### Density and volume per atom of crystals that contain arsenic

Here are the density and volume per atom I got for 10 crystals that contain arsenic. All values were calculated in the unnamed code with PBE.

| crystal | structure | density (g/cm³) | volume per atom (Å³) |
|---|---|---|---|
| Sr4As2O | I4/mmm | 4.39 | 27.88 |
| CuHgAs | P4/nmm | 9.85 | 19.05 |
| BaPd2As2 | I4/mmm | 7.64 | 21.73 |
| Al3SbAs2 | Imm2 | 3.82 | 25.56 |
| Ga3InAs4 | R3m | 5.14 | 25.18 |
| Nb2AsP | Pc | 7.18 | 16.86 |
| CdGeAs2 | I-42d | 5.29 | 26.26 |
| GaIn4Sb3As2 | I-4m2 | 5.36 | 32.34 |
| HfGaAs2F | P-6m2 | 6.53 | 21.22 |
| AlInAs2 | Ima2 | 4.60 | 26.34 |

Of all the crystals in the table, GaIn4Sb3As2 came out with the largest volume per atom, 32.34 Å³, while Nb2AsP came out with the smallest volume per atom, 16.86 Å³. The volume per atom and the density tended to move in opposite directions: where the volume per atom was larger, the density was mostly lower. This did not hold for GaIn4Sb3As2 compared with Al3SbAs2. With a larger volume per atom of 32.34 Å³ against 25.56 Å³, GaIn4Sb3As2 still had a higher density, 5.36 g/cm³ against 3.82 g/cm³. Density is the mean atomic mass over the volume per atom. For GaIn4Sb3As2 the mean mass was 104.41 u, against 58.76 u for Al3SbAs2, which was enough to make GaIn4Sb3As2 the denser crystal even with its larger volume per atom. For the 3 crystals that contain indium, the volume per atom averaged 27.95 Å³, compared with 22.65 Å³ for the remaining ones.